Calculated elastic constant C11, density, volume per atom and elastic constant C12 for crystals with the fcc structure

This table gathers calculated elastic constant C11, density, volume per atom and elastic constant C12 for 18 crystals with the fcc structure. The calculations were done in UPET with PET-MAD-S 1.6.

```
crystal  C11 (GPa)  density (g/cm³)  volume per atom (Å³)  C12 (GPa)
Ir           474.1             22.3                14.295        173
Re           517.7             21.0                14.736        185
Au           140.4             18.4                17.818        107
Th            48.6             12.6                30.699         78
Rh           388.3             12.4                13.751        163
Ru           381.2             12.3                13.591        192
Pd           199.1             11.9                14.890        162
Lu            50.8             10.3                28.262         40
Ag           107.1             10.3                17.463         72
Fe           370.6              9.4                 9.816        185
Cu           164.2              9.2                11.462        116
Cd            78.5              8.8                21.315         39
Sb            40.1              7.5                27.113         62
In            35.1              7.3                25.990         40
Zr            75.5              6.4                23.625         71
Y             50.5              4.4                33.289         28
Al           115.2              2.8                15.930         68
Ca            23.9              1.5                43.123         15
```

Ru has the highest elastic constant C12 here, 192 GPa, while Ca has the lowest elastic constant C12, 15 GPa. Crystals with a higher elastic constant C11 mostly have a higher elastic constant C12 as well. Not every pair fits. Cd has an elastic constant C11 of 78.5 GPa and Th one of 48.6 GPa, so the elastic constant C11 of Cd is higher, but the elastic constant C12 of Cd is lower: 39 GPa, compared with 78 GPa for Th.